**Band gap and volume per atom of crystals that contain strontium**

We calculated the band gap and volume per atom of 6 crystals that contain strontium with LDA, using the unnamed code, and collected the results in the table. The formula alone determines the mean atomic mass, so that column is not a result of the calculations.

| crystal | structure | band gap (eV) | volume per atom (Å³) | mean atomic mass (u) |
|---|---|---|---|---|
| SrIr2 | cubic Laves | 0.00 | 18.2 | 157.35 |
| SrTl | CsCl type | 0.00 | 30.9 | 146.00 |
| SrCu2Sb2 | P4/nmm | 0.00 | 21.0 | 91.65 |
| SrCl2 | fluorite | 5.10 | 26.1 | 52.84 |
| SrO | rock salt | 3.12 | 16.2 | 51.81 |
| Sr2MgAl3 | P6_3/mmc | 0.00 | 23.6 | 46.75 |

SrTl has the largest volume per atom, 30.9 Å³, and SrO the smallest, 16.2 Å³. Knowing the volume per atom of a crystal here tells you little about its mean atomic mass.